Table of formation energy, density and mean nearest-neighbour distance for crystals of space group Pmn2_1

This table holds calculated formation energy, density and mean nearest-neighbour distance for 13 crystals of space group Pmn2_1. The method is AM05, the program SIESTA 5.4.2.

<table>
<tr><th>crystal</th><th>formation energy (eV/atom)</th><th>density (g/cm³)</th><th>mean nearest-neighbour distance (Å)</th></tr>
<tr><td>SiPbO4</td><td>−1.487</td><td>7.506</td><td>1.9065</td></tr>
<tr><td>CoPtSi2</td><td>−0.664</td><td>9.800</td><td>2.3202</td></tr>
<tr><td>FeTeS</td><td>−0.275</td><td>7.092</td><td>2.3356</td></tr>
<tr><td>NiPtSi2</td><td>−0.626</td><td>9.607</td><td>2.3454</td></tr>
<tr><td>TaNb2SbC2S2</td><td>−0.148</td><td>8.295</td><td>2.3455</td></tr>
<tr><td>PdPtSi2</td><td>−0.661</td><td>10.139</td><td>2.4330</td></tr>
<tr><td>TiPtSi2</td><td>−0.658</td><td>8.246</td><td>2.5123</td></tr>
<tr><td>Cd2SeS</td><td>−0.587</td><td>5.190</td><td>2.5643</td></tr>
<tr><td>HfPtSi2</td><td>−0.730</td><td>11.748</td><td>2.5744</td></tr>
<tr><td>InNi2Sb</td><td>−0.093</td><td>9.104</td><td>2.5777</td></tr>
<tr><td>CuAgPdSn</td><td>−0.170</td><td>10.294</td><td>2.7503</td></tr>
<tr><td>AgAuPdSn</td><td>−0.226</td><td>12.623</td><td>2.8624</td></tr>
<tr><td>CsTlPb2Br6</td><td>−1.241</td><td>5.502</td><td>3.0976</td></tr>
</table>

Across this table, mean nearest-neighbour distance and density are not clearly related. For the 3 crystals that contain palladium, the mean density is 11.019 g/cm³. For the rest it is 8.209 g/cm³. The density is highest for AgAuPdSn and lowest for Cd2SeS, at 12.623 g/cm³ and 5.190 g/cm³.